Defect formation energy, outward shift of the neighbours and maximum shift of a host atom of point defects in crystals that contain nitrogen

Here are 8 point defects in crystals that contain nitrogen, with their defect formation energy, outward shift of the neighbours and maximum shift of a host atom as calculated with MACE-MPA-0 using MACE.

| crystal | crystal structure | defect | defect formation energy (eV) | mean outward shift of neighbours (Å) | max. shift of a host atom (Å) |
|---|---|---|---|---|---|
| YInN2 | R-3m | Y vacancy, cell of 27 atoms | 5.12 | 0.18 | 0.18 |
| AlGa3In4N8 | P3m1 | In-on-Ga antisite (site 3 of 3), cell of 48 atoms | 0.86 | 0.16 | 0.16 |
| Y3Sc2AlN6 | P3m1 | Y-on-Sc antisite (site 2 of 2), cell of 36 atoms | 0.63 | 0.07 | 0.07 |
| TaWN2 | Pmm2 | Ta vacancy (site 2 of 2), cell of 23 atoms | 1.44 | 0.06 | 0.08 |
| Zr2HfTiN4 | Pmm2 | Zr-on-Hf antisite, cell of 32 atoms | 0.29 | 0.04 | 0.05 |
| ZrHfN2 | P-6m2 | N vacancy, cell of 35 atoms | 3.12 | 0.03 | 0.09 |
| TaNb3N4 | C2 | Nb-on-Ta antisite, cell of 32 atoms | 0.01 | 0.02 | 0.02 |
| GaInN2 | P3m1 | N vacancy (site 2 of 6), cell of 35 atoms | 1.20 | −0.10 | 0.19 |

Looking at defect formation energy alone, the Y vacancy in YInN2 leads with 5.12 eV, and the Nb-on-Ta antisite in TaNb3N4 trails with 0.01 eV. By and large, the higher the defect formation energy, the larger the maximum shift of a host atom. The tendency has exceptions, among them the Ta vacancy in TaWN2 and the In-on-Ga antisite in AlGa3In4N8. Although the defect formation energy of the Ta vacancy in TaWN2 is higher, at 1.44 eV against 0.86 eV, its maximum shift of a host atom is smaller: 0.08 Å against 0.16 Å.